Calculated density and volume per atom of crystals that contain gold

I computed the density and volume per atom of 10 crystals that contain gold at the r2SCAN level with VASP 6.6.1, and the table below summarizes the values. The mean atomic mass in the table is not a result of the calculations but follows directly from the chemical formula.

```
crystal      structure  density (g/cm³)  volume per atom (Å³)  mean atomic mass (u)
AuSbSe2           P3m1            6.686                29.595                119.17
LaAuSn          P6_3mc            9.553                26.340                151.53
In2Au2SnSb        Pmm2            9.637                24.814                144.01
AuSn3       Cu3Au type            9.449                24.300                138.28
Ga2CuAuSe4         I-4            6.418                23.153                 89.48
CdAu           WC type           13.407                19.159                154.69
Al4AgAu2Pt        P2_1            9.953                16.784                100.60
Au2SeO2         I4/mmm           11.416                14.688                100.98
Ni2AuPtSi2        P3m1           11.198                13.979                 94.27
Mn6AuIr          P-6m2           12.708                11.741                 89.85
```

- There is a general tendency for the density to be lower when the volume per atom is larger.
- For LaAuSn and Ga2CuAuSe4, the trend is reversed: LaAuSn has the larger volume per atom of the two (26.340 Å³ and 23.153 Å³), but the density of LaAuSn (9.553 g/cm³) is higher than that of Ga2CuAuSe4 (6.418 g/cm³).
- The higher density of LaAuSn compared with Ga2CuAuSe4 comes from its mean atomic mass, 151.53 u against 89.48 u. This outweighs its larger volume per atom.
- Of the crystals in the table, AuSbSe2 has the largest volume per atom (29.595 Å³) and Mn6AuIr the smallest (11.741 Å³).